The table lists Fermi velocities for 6 crystals that contain selenium, calculated with PBE in ABINIT 10.8.3. Before these calculations, all structures had been relaxed with PBEsol. Mean atomic mass is fixed by the formula and is not a calculated quantity.

```
crystal  structure  mean atomic mass (u)  mean Fermi velocity (×10⁵ m/s)
AuSbSe2        R3m                 119.2                            7.01
CdSe     rock salt                  95.7                            4.33
InAgSe2       R-3m                  95.2                            4.56
ZrSe2     fluorite                  83.1                            3.37
TiMoSeS       P3m1                  63.7                            3.79
Hg2SeS      P4/mmm                 128.1                            5.88
```

Fermi velocity ranges from 3.37 ×10⁵ m/s for ZrSe2 to 7.01 ×10⁵ m/s for AuSbSe2. The table shows a tendency toward a higher Fermi velocity in crystals with a higher mean atomic mass. Against the tendency: mean atomic mass 95.7 u for CdSe and 95.2 u for InAgSe2, Fermi velocity 4.33 ×10⁵ m/s and 4.56 ×10⁵ m/s. The Fermi velocity of CdSe is thus lower despite its higher mean atomic mass.